## Minimum optical phonon frequency, maximum zone-centre phonon frequency without LO shift and bulk modulus of crystals that contain cadmium

For 8 crystals that contain cadmium, the minimum optical phonon frequency, maximum zone-centre phonon frequency without LO shift and bulk modulus were calculated with bond-order in LAMMPS and are given in the table.

```
crystal,min. optical phonon at Γ (cm⁻¹),"max. phonon at Γ, no LO shift (cm⁻¹)",bulk modulus (GPa)
Zn4CdTe5 (R3m),32.39,236,50
Cd6TeSe5 (Cm),47.72,226,49
Zn2CdTe3 (C222_1),61.98,239,48
ZnCdTe2 (P-4m2),89.47,236,45
Cd2TeSe (P-4m2),80.02,218,44
Cd2TeSe (P3m1),55.91,215,43
ZnCd4Te5 (R3m),27.84,221,40
ZnCd3Te4 (P-43m),71.57,220,40
```

Among these crystals, the maximum zone-centre phonon frequency without LO shift is highest for Zn2CdTe3 (239 cm⁻¹) and lowest for Cd2TeSe (P3m1) (215 cm⁻¹). A higher maximum zone-centre phonon frequency without LO shift mostly goes with a higher bulk modulus in this table. ZnCd4Te5 has a higher maximum zone-centre phonon frequency without LO shift than Cd2TeSe (P-4m2), 221 cm⁻¹ against 218 cm⁻¹. Its bulk modulus is nevertheless lower, 40 GPa against 44 GPa. The 5 crystals that contain zinc have a mean maximum zone-centre phonon frequency without LO shift of 230 cm⁻¹. The others have a mean maximum zone-centre phonon frequency without LO shift of 220 cm⁻¹.